# Crystals of three elements: effective hole mass and minimum direct gap

Here are effective hole mass and minimum direct gap for 11 crystals of three elements. Every value was calculated with PBEsol+SOC, using GPAW. For the structures themselves, a prior relaxation with r2SCAN was used.

| crystal | structure | hole mass (mₑ) | minimum direct gap (eV) |
|---|---|---|---|
| GaInN2 | P3m1 | 0.140 | 0.306 |
| TiSn3S8 | R-3m | 1.275 | 0.530 |
| Na2TeBr6 | Fm-3m | 1.410 | 1.979 |
| Rb2TeBr6 | Fm-3m | 1.760 | 2.044 |
| Cs2TeBr6 | Fm-3m | 1.945 | 2.106 |
| SrCa2Te3 | P-3m1 | 0.280 | 2.238 |
| SrCa2Se3 | P-3m1 | 0.377 | 2.700 |
| CsCaH3 | cubic perovskite | 0.814 | 2.890 |
| SrCa2S3 | P-3m1 | 0.513 | 2.946 |
| LiAlS2 | I-42d | 0.708 | 3.413 |
| NaAlS2 | I-42d | 0.749 | 3.531 |

Of all entries, Cs2TeBr6 shows the largest effective hole mass, 1.945 mₑ, and GaInN2 the smallest, 0.140 mₑ. In this table, effective hole mass and minimum direct gap don't appear to be related in any clear way. The 3 crystals that contain bromine have a mean effective hole mass of 1.705 mₑ, the others one of 0.607 mₑ. The effective hole mass goes down steadily along SrCa2S3 0.513 mₑ, SrCa2Se3 0.377 mₑ, SrCa2Te3 0.280 mₑ, as one element moves down its group.